**A comparison of density and lattice parameter a across crystals with the diamond structure**

For 10 crystals with the diamond structure, the density and lattice parameter a were calculated with PBE, using the unnamed code, and the results are collected in the following table.

| crystal | density (g/cm³) | a (Å) |
|---|---|---|
| Ir | 14.8 | 5.567 |
| Tl | 7.5 | 7.117 |
| Pd | 7.2 | 5.809 |
| Ag | 6.0 | 6.218 |
| Sn | 5.3 | 6.656 |
| Ge | 5.0 | 5.762 |
| Si | 2.3 | 5.470 |
| Be | 1.0 | 4.897 |
| Mg | 1.0 | 6.871 |
| Ca | 0.8 | 8.620 |

Within this set of crystals, the lattice parameter a does not appear to depend on the density in any systematic way. Within this set, the largest lattice parameter a belongs to Ca (8.620 Å), while the smallest lattice parameter a is found for Be (4.897 Å).